# Table of mean nearest-neighbour distance and lattice parameter b for crystals of space group Pm that contain nitrogen

We calculate the mean nearest-neighbour distance and lattice parameter b of 12 crystals of space group Pm that contain nitrogen. We use PET-OMAD-S+D3(BJ) and run the calculations in UPET. The table below shows the results. The column of mean atomic mass needs no calculation. The formula determines it.

| crystal | mean nearest-neighbour distance (Å) | mean atomic mass (u) | b (Å) |
|---|---|---|---|
| Hf5GeN8 | 1.99 | 76.94 | 3.448 |
| Y2Sc4GaInN8 | 2.23 | 40.89 | 3.219 |
| AlGa6InN8 | 1.93 | 42.01 | 3.193 |
| Si2GeSn3N8 | 1.84 | 42.64 | 3.150 |
| SiGePbN4 | 1.87 | 51.99 | 3.146 |
| ScAl7N8 | 1.89 | 21.62 | 3.141 |
| Ge5SnN8 | 1.84 | 42.42 | 3.122 |
| SiGeSnN4 | 1.81 | 39.35 | 3.104 |
| SiGe4SnN8 | 1.82 | 39.24 | 3.092 |
| SiGe5N8 | 1.80 | 35.95 | 3.043 |
| Ge2SiN4 | 1.78 | 32.77 | 3.015 |
| ScAl3B4N8 | 1.64 | 17.57 | 2.818 |

The lattice parameter b ranges from 2.818 Å for ScAl3B4N8 to 3.448 Å for Hf5GeN8. Crystals with a larger lattice parameter b mostly have a larger mean nearest-neighbour distance as well. An exception is Si2GeSn3N8 against ScAl7N8: Si2GeSn3N8 has the larger lattice parameter b of the two (3.150 Å against 3.141 Å), yet its mean nearest-neighbour distance of 1.84 Å is smaller than that of ScAl7N8 (1.89 Å).